These 7 point defects in crystals that contain yttrium are listed with their maximum gap near the Fermi level and maximum atomic spin moment, which we calculated with HSE06 in VASP. The atoms sit where a prior r2SCAN relaxation put them.

```
crystal	crystal structure	defect	max. gap near the Fermi level (eV)	max. spin moment of an atom (μB)
YAl3B4O12	R32	Zn-doped, cell of 40 atoms	6.389	0.215
Y2Si2O7	C2/m	25% Ga	4.963	0.630
YClO	P4/nmm	Cl vacancy, cell of 23 atoms	4.045	0.063
Y2CN2O2	P6_3/mmc	B-doped, cell of 42 atoms	4.009	0.331
YVO4	I4_1/amd	Ge-doped, cell of 36 atoms	3.804	0.204
NaYS2	R-3m	Y vacancy, cell of 27 atoms	2.655	0.286
YSc2In3N6	Cm	Sc vacancy (site 1 of 2), cell of 23 atoms	0.662	0.365
```

Looking at maximum gap near the Fermi level, the range runs from 0.662 eV for the Sc vacancy in YSc2In3N6 up to 6.389 eV for Zn-doped YAl3B4O12. There is no clear pattern between maximum atomic spin moment and maximum gap near the Fermi level across these crystals.